**Table of gap between filled and empty levels and defect formation energy for point defects in crystals that contain oxygen**

Below are the gap between filled and empty levels and defect formation energy of 8 point defects in crystals that contain oxygen. These were computed, not measured. We used r2SCAN as run in VASP.

\begin{tabular}{lrrrr}
\hline
crystal & crystal structure & defect & gap between filled and empty levels (eV) & defect formation energy (eV) \\
\hline
YV2InO8 & I-4 & V vacancy (site 2 of 2), cell of 23 atoms & 0.00 & 15.9 \\
LaGaSe2O & Pca2\_1 & O vacancy, cell of 39 atoms & 0.57 & 6.0 \\
BaTiO3 & Pm & O vacancy (next to 1 Ti), cell of 29 atoms & 0.00 & 5.7 \\
Li3TaO4 & I-43m & Li vacancy, cell of 31 atoms & 0.00 & 5.5 \\
Na7Al3O8 & P-1 & Na vacancy (site 7 of 7), cell of 35 atoms & 0.00 & 3.7 \\
MgZn3O4 & P3m1 & Zn-on-Mg antisite, cell of 32 atoms & 1.59 & 2.5 \\
Y2O3 & R-3c & H interstitial, cell of 31 atoms & 2.04 & 2.4 \\
Y2Sc4O9 & R3 & Sc-on-Y antisite (7-fold site), cell of 60 atoms & 4.12 & 0.3 \\
\hline
\end{tabular}

Among the crystals that contain yttrium, 3 in all, the gap between filled and empty levels averaged 2.05 eV. The remaining crystals averaged 0.43 eV. Defect formation energy and gap between filled and empty levels tended to move in opposite directions. A higher defect formation energy usually came with a smaller gap between filled and empty levels. Compare the O vacancy in LaGaSe2O with the Na vacancy in Na7Al3O8. The defect formation energy of the O vacancy in LaGaSe2O was 6.0 eV, that of the Na vacancy in Na7Al3O8 was 3.7 eV. The gap between filled and empty levels came to 0.57 eV and 0.00 eV. So the gap between filled and empty levels of the O vacancy in LaGaSe2O was larger, against the tendency. The defects were neutral. Their energies were taken for atoms exchanged with the pure elements.